This table contains 10 barium vacancies. Their defect formation energy, maximum shift of a host atom and outward shift of the neighbours were computed in Quantum ESPRESSO with PBEsol.

```
crystal     crystal structure                                      defect  defect formation energy (eV)  max. shift of a host atom (Å)  mean outward shift of neighbours (Å)
Ba2ZrTiO6               Fm-3m                Ba vacancy, cell of 39 atoms                         8.828                            0.1                                 0.073
Ba2HfTiO6                Amm2                Ba vacancy, cell of 29 atoms                         8.993                            0.1                                 0.063
Ba2ZrHfO6              P4/mmm                Ba vacancy, cell of 29 atoms                         8.821                            0.1                                 0.093
Ba2SrTi3O9               P4mm  Ba vacancy (site 2 of 2), cell of 29 atoms                         8.849                            0.1                                 0.023
Ba3CaRu2O9              P-3m1  Ba vacancy (site 2 of 2), cell of 29 atoms                         6.768                            0.1                                 0.021
BaSi                     Cmcm                Ba vacancy, cell of 27 atoms                         1.194                            0.2                                -0.018
BaMnO3               P6_3/mmc  Ba vacancy (site 2 of 2), cell of 39 atoms                         7.877                            0.3                                 0.022
BaPd2             cubic Laves                Ba vacancy, cell of 23 atoms                         0.239                            0.4                                -0.067
Ba2ZnGe2O7            P-42_1m                Ba vacancy, cell of 23 atoms                         9.957                            0.4                                 0.218
Ba4As3                  I-43d                Ba vacancy, cell of 27 atoms                         1.831                            0.5                                 0.001
```

Of all entries, the Ba vacancy in Ba2ZnGe2O7 has the largest outward shift of the neighbours, at 0.218 Å, while the Ba vacancy in BaPd2 has the smallest, at -0.067 Å. A tendency is seen for the defect formation energy to rise with the outward shift of the neighbours: a larger outward shift of the neighbours mostly goes with a higher defect formation energy. This tendency is not followed by the Ba vacancy in Ba2ZrHfO6 and the Ba vacancy in Ba2HfTiO6. Although the Ba vacancy in Ba2ZrHfO6 has the larger outward shift of the neighbours (0.093 Å, compared with 0.063 Å for the Ba vacancy in Ba2HfTiO6), its defect formation energy of 8.821 eV is lower than the 8.993 eV of the Ba vacancy in Ba2HfTiO6. Averaged over the 7 crystals that contain oxygen, the outward shift of the neighbours is 0.073 Å, while the remaining crystals average -0.028 Å.

The defects are taken as neutral, and their energies refer to atoms exchanged with the pure elements.